### Films with (0001) faces: work function, mean nearest-neighbour distance, surface energy and density of states near the Fermi level

The following work function, mean nearest-neighbour distance, surface energy and density of states near the Fermi level of 12 films with (0001) faces come from calculations I ran in Quantum ESPRESSO with PBE.

\begin{tabular}{lrrrrrr}
\hline
crystal & crystal structure & film & work function (eV) & mean nearest-neighbour distance (Å) & surface energy (J/m²) & DOS within 0.2 eV of the Fermi level (states/eV per atom) \\
\hline
Pd(0001) & P6\_3/mmc & 15.8 Å & 5.24 & 2.79 & 1.331 & 2.358 \\
La(0001) & P6\_3/mmc & 21.2 Å & 3.16 & 3.65 & 0.678 & 1.578 \\
TaCo3(0001) & R-3m & 10.4 Å & 5.06 & 2.49 & 2.750 & 1.528 \\
Ru(0001) & hcp & 10.6 Å & 4.94 & 2.61 & 2.671 & 1.194 \\
Tc(0001) & hcp & 4.4 Å & 4.68 & 2.54 & 2.253 & 1.131 \\
WMo3(0001) & R-3m & 5.5 Å & 4.04 & 2.53 & 3.204 & 1.112 \\
Hf(0001) & hcp & 17.7 Å & 4.38 & 3.05 & 1.716 & 1.066 \\
Pb(0001) & hcp & 8.8 Å & 4.04 & 3.54 & 0.349 & 0.953 \\
Tl(0001) & hcp & 5.6 Å & 3.71 & 3.58 & 0.322 & 0.937 \\
NbC(0001) & P6\_3/mmc & 8.9 Å & 3.55 & 2.10 & 1.693 & 0.415 \\
In3Pd2(0001) & P-3m1 & 16.9 Å & 4.06 & 2.79 & 0.860 & 0.386 \\
LiAg2(0001) & P-3m1 & 13.7 Å & 3.99 & 2.75 & 0.573 & 0.298 \\
\hline
\end{tabular}

I see a general tendency for the surface energy to decrease as the mean nearest-neighbour distance increases. Ru(0001) and NbC(0001) go against this: Ru(0001) has the larger mean nearest-neighbour distance of the two (2.61 Å against 2.10 Å), yet its surface energy is higher (2.671 J/m² against 1.693 J/m²).